The table below holds the work function and mean nearest-neighbour distance of 10 films that contain copper. All values were calculated with PBEsol in VASP 6.6.1.

| crystal | crystal structure | film | work function (eV) | mean nearest-neighbour distance (Å) |
|---|---|---|---|---|
| Al9Ni2Cu7(10-10) | – | 7 Å, Ni at the surface | 4.4 | 2.41 |
| NiCu5(100) | C2/m | 15.0 Å | 4.5 | 2.46 |
| Al3Cu2Ag(11-20) | – | 8 Å, Ag at the surface | 4.5 | 2.58 |
| CoCu(11-20) | WC type | 3.7 Å | 4.6 | 2.31 |
| Cu5Pt(10-10) | P-3m1 | 4.5 Å | 4.8 | 2.44 |
| CuIr2(101) | I4/mcm | 3.5 Å | 4.8 | 2.48 |
| Cu5Au3Ir2(110) | – | 10 Å, Ir at the surface | 5.4 | 2.61 |
| Cu2IN(100) | C2 | 9.4 Å | 5.5 | 1.98 |
| Cu2Pt(001) | – | 11 Å, Pt at the surface | 5.8 | 2.53 |
| CuF2(010) | P2_1/c | 7.0 Å | 7.3 | 1.89 |

Across these crystals, the mean nearest-neighbour distance gives no clear indication of the work function. No crystal in the table exceeds the work function of CuF2(010) (7.3 eV), and none falls below that of Al9Ni2Cu7(10-10) (4.4 eV).